The band gap and effective hole mass of 11 crystals that contain selenium are listed in the table below. All values were calculated at the PBE level with GPAW.

| crystal | structure | band gap (eV) | hole mass (mₑ) |
|---|---|---|---|
| Cd2TeSe | Cm | 0.425 | 0.150 |
| KSbSe2 | P2/c | 1.132 | 1.401 |
| NaBiP2Se6 | P2_1 | 1.688 | 1.299 |
| Be2HgTe2Se | I-4m2 | 0.729 | 0.217 |
| Tl3AsSe3 | R3m | 0.851 | 0.458 |
| CdPbSe2 | R3m | 1.126 | 0.619 |
| Pd2TeSe3 | P2_1 | 0.463 | 1.017 |
| MgCd3Se4 | P-43m | 0.982 | 0.257 |
| Pb3TeSe2 | Immm | 0.403 | 0.124 |
| Na2Bi2SeS3 | Imm2 | 0.750 | 0.150 |
| Mg3SnPb2Se6 | C2/m | 0.702 | 0.247 |

On the whole, crystals with a larger effective hole mass are found to have a larger band gap. A deviation is observed for Pd2TeSe3 compared with MgCd3Se4. Its effective hole mass is larger (1.017 mₑ against 0.257 mₑ), but its band gap (0.463 eV) is smaller than that of MgCd3Se4 (0.982 eV). The largest band gap in the table is found for NaBiP2Se6 (1.688 eV), and the smallest for Pb3TeSe2 (0.403 eV).